### Computed values of maximum shift of a host atom, defect formation energy and outward shift of the neighbours for point defects in crystals that contain carbon

For 11 point defects in crystals that contain carbon, the maximum shift of a host atom, defect formation energy and outward shift of the neighbours were obtained from PET-OMAD-S calculations carried out with UPET, and the results are collected in the following table.

| crystal | crystal structure | defect | max. shift of a host atom (Å) | defect formation energy (eV) | mean outward shift of neighbours (Å) |
|---|---|---|---|---|---|
| HfWCN | P3m1 | N vacancy, cell of 35 atoms | 0.017 | 3.66 | 0.01 |
| TiWPC | P-6m2 | P vacancy (next to 6 Ti), cell of 31 atoms | 0.023 | 2.67 | 0.02 |
| ZrTaC2 | R-3m | Ta-on-Zr antisite, cell of 28 atoms | 0.048 | 0.77 | -0.05 |
| HfTiC2 | R-3m | Ti-on-Hf antisite, cell of 28 atoms | 0.052 | 0.23 | -0.05 |
| TiNbCN | P-6m2 | Nb vacancy (next to 5 C), cell of 35 atoms | 0.060 | 5.31 | 0.02 |
| Ti3CN2 | P-3m1 | N vacancy, cell of 23 atoms | 0.066 | 3.13 | 0.06 |
| Nb4BP2C | P-3m1 | C-on-P antisite, cell of 32 atoms | 0.122 | 2.43 | -0.12 |
| ScTaC2 | P6_3/mmc | C vacancy, cell of 31 atoms | 0.230 | -0.03 | 0.05 |
| TaNbC2 | P-6m2 | Nb vacancy, cell of 35 atoms | 0.317 | 4.95 | 0.14 |
| GeSn2C | R3m | Sn vacancy (3-fold site), cell of 27 atoms | 0.656 | 2.83 | 0.43 |
| TiSiC2 | P6_3mc | Si-on-C antisite (next to 3 Si and 1 Ti), cell of 32 atoms | 0.701 | 1.99 | 0.33 |

- A larger outward shift of the neighbours is usually accompanied by a larger maximum shift of a host atom in this table.
- Not every crystal fits. The P vacancy in TiWPC has a larger outward shift of the neighbours than the C-on-P antisite in Nb4BP2C (0.02 Å against -0.12 Å), but a smaller maximum shift of a host atom (0.023 Å against 0.122 Å).
- At the upper end of the range of outward shifts of the neighbours stands the Sn vacancy in GeSn2C with 0.43 Å, and at the lower end the C-on-P antisite in Nb4BP2C with -0.12 Å.

Only neutral defects are treated, and the energies assume that atoms are exchanged with the pure elements.